### Crystals that contain indium: mean nearest-neighbour distance and effective electron mass

Each of the 10 crystals that contain indium below appears with its mean nearest-neighbour distance and effective electron mass, computed with PBEsol in the unnamed plane-wave code.

```
crystal	structure	mean nearest-neighbour distance (Å)	electron mass (mₑ)
Ga3InCu4O8	P-3m1	1.887	0.538
AlGaInN3	Cm	1.942	0.158
Y2GaInO6	P-6m2	2.058	0.374
Sr2In2O5	Ima2	2.159	0.297
Ba2In2O5	Ima2	2.208	0.253
Y4AlGaIn4N10	Pm	2.293	0.188
Lu3InN4	C2/m	2.334	0.313
GaInP2	Pmn2_1	2.396	0.077
Al2In2SbAs3	Pm	2.536	0.038
CsInMoS4	F-43m	2.644	0.891
```

Of all entries, CsInMoS4 has the largest mean nearest-neighbour distance (2.644 Å) and Ga3InCu4O8 the smallest (1.887 Å). No clear connection between effective electron mass and mean nearest-neighbour distance appears in these data.